Fermi velocity and density of states near the Fermi level of crystals that contain manganese

We calculated the Fermi velocity and density of states near the Fermi level of 19 crystals that contain manganese. The method was PBE. The program was the unnamed code. The results are collected in the table below.

```
crystal   structure  mean Fermi velocity (×10⁵ m/s)  DOS within 0.2 eV of the Fermi level (states/eV per atom)
MnCuAuPt       Pmm2                            7.46                                                       0.27
MnPd      CsCl type                            6.19                                                       0.54
MnPt      CsCl type                            6.18                                                       0.56
MnPd           C2/m                            5.19                                                       0.44
MnCo2Ge     Heusler                            4.95                                                       0.33
MnHg      CsCl type                            4.45                                                       0.78
MnAl2Ag      P4/mmm                            4.30                                                       0.45
MnNi2Hg     Heusler                            4.29                                                       0.66
Ti2MnOs     Heusler                            4.28                                                       0.65
MnS       NiAs type                            3.46                                                       0.67
Mn2HgSn        Pmmm                            3.33                                                       0.80
MnRu3          Cmmm                            3.18                                                       1.62
MnFe3         P-6m2                            3.07                                                       1.26
TiMnP2        P-3m1                            2.96                                                       0.71
Mn2HgGe        Pmmm                            2.91                                                       0.72
MnFe3        P4/mmm                            2.61                                                       0.98
MnFeNi         I4mm                            2.27                                                       1.38
MnGaCo2     Heusler                            1.94                                                       0.59
Mn2FeCo       F-43m                            1.84                                                       1.02
```

The density of states near the Fermi level is highest for MnRu3. Its value is 1.62 states/eV per atom. The density of states near the Fermi level is lowest for MnCuAuPt. Its value is 0.27 states/eV per atom. Now compare the Fermi velocity with the density of states near the Fermi level. Crystals with a higher Fermi velocity mostly have a lower density of states near the Fermi level. This is a tendency, not a strict rule. Here is one exception. The Fermi velocity of Mn2HgSn is 3.33 ×10⁵ m/s, and that of MnGaCo2 is 1.94 ×10⁵ m/s. So Mn2HgSn has the higher Fermi velocity. But the density of states near the Fermi level of Mn2HgSn is higher: 0.80 states/eV per atom, compared with 0.59 states/eV per atom for MnGaCo2. Let us compare averages. The 4 crystals that contain iron have a mean density of states near the Fermi level of 1.16 states/eV per atom. The rest have a mean density of states near the Fermi level of 0.65 states/eV per atom.